We calculated the surface energy and mean nearest-neighbour distance of 19 films that contain tantalum with MACE-MPA-0, using MACE 0.3.16. The results are collected in the table.

```
crystal        crystal structure    film  surface energy (J/m²)  mean nearest-neighbour distance (Å)
Ta8Pd(100)                I4/mmm  14.4 Å                   2.78                                2.815
TaW2(001)                   Fmmm  13.6 Å                   3.38                                2.768
TaWMo(110)                  I4mm   9.0 Å                   2.95                                2.700
TaNb2Al9(001)               Immm   5.7 Å                   2.00                                2.689
TiTaAl6(010)                C2/m   9.5 Å                   1.92                                2.672
Ta2Se(100)                P4/nmm   6.7 Å                   1.65                                2.662
HfTaSi(110)                 Fmmm   4.5 Å                   1.96                                2.647
TaMo2(100)                  Fmmm   6.3 Å                   3.34                                2.640
Ta4NiRu(100)                I422   6.3 Å                   2.46                                2.555
Ta2Ni(101)                I4/mcm   7.7 Å                   2.46                                2.545
TaNiSi2(100)              Pmn2_1   4.1 Å                   1.43                                2.369
HfTaNbC3(110)               I4mm   6.8 Å                   1.88                                2.196
Ta2N(110)               I4_1/amd   6.2 Å                   2.28                                2.054
LaTaO4(010)                 P2/c   5.7 Å                   0.52                                1.977
YTaO4(010)                  P2/c  10.8 Å                   0.60                                1.974
ScTaO4(010)                 P2/c  11.3 Å                   0.77                                1.944
TaO2(110)               I4_1/amd   5.7 Å                   1.48                                1.943
TiTaO4(110)               I4_1md   4.7 Å                   0.80                                1.883
TaAlO4(001)                 C2/m  12.4 Å                   0.77                                1.879
```

- On the whole, the surface energy tended to be higher where the mean nearest-neighbour distance was larger.
- The trend did not hold for Ta2Se(100) and Ta2N(110): Ta2Se(100) had the larger mean nearest-neighbour distance (2.662 Å, against 2.054 Å for Ta2N(110)), but its surface energy, 1.65 J/m², was lower than that of Ta2N(110), 2.28 J/m².
- TiTaAl6(010) and Ta2Ni(101) also went against the trend: TiTaAl6(010) had the larger mean nearest-neighbour distance (2.672 Å against 2.545 Å), yet its surface energy was lower than that of Ta2Ni(101) (1.92 J/m² against 2.46 J/m²).
- The largest mean nearest-neighbour distance in the table was found for Ta8Pd(100), at 2.815 Å. The smallest mean nearest-neighbour distance was that of TaAlO4(001), at 1.879 Å.